The table lists product of resistivity and mean free path, Drude plasma energy and Fermi velocity for 13 crystals that contain tungsten, calculated with PBEsol in VASP 6.6.1.

```
crystal   structure  resistivity × mean free path (×10⁻¹⁶ Ω m²)  Drude plasma energy (eV)  mean Fermi velocity (×10⁵ m/s)
NbW2         I4/mmm                                       9.202                      7.13                            8.38
IrW          P4/mmm                                       8.020                      7.35                            7.97
NbWMo2         Imm2                                       7.911                      7.49                            7.59
NbW3           Cmmm                                       9.168                      7.05                            7.50
WMo          P4/mmm                                       7.116                      7.89                            6.85
WMoN2         P-6m2                                       5.497                      7.81                            6.40
AgW3     Cu3Au type                                       8.183                      6.45                            6.31
CuIr2W       P4/mmm                                       5.918                      7.30                            5.31
PtIrWMo        Pmm2                                       9.977                      5.43                            5.29
AgW2      CdI2 type                                       8.986                      5.69                            4.48
CuIrWMo        Pmm2                                       9.392                      5.03                            4.11
WMoSiB         P3m1                                       9.150                      4.91                            3.63
RuWC            R3m                                      10.538                      4.23                            3.40
```

Of all entries, NbW2 shows the highest Fermi velocity (8.38 ×10⁵ m/s) and RuWC the lowest (3.40 ×10⁵ m/s). Where the Fermi velocity is higher, the Drude plasma energy is usually higher too. Compared with WMo, NbW2 has a higher Fermi velocity (8.38 ×10⁵ m/s against 6.85 ×10⁵ m/s) but a lower Drude plasma energy (7.13 eV against 7.89 eV), contrary to the tendency.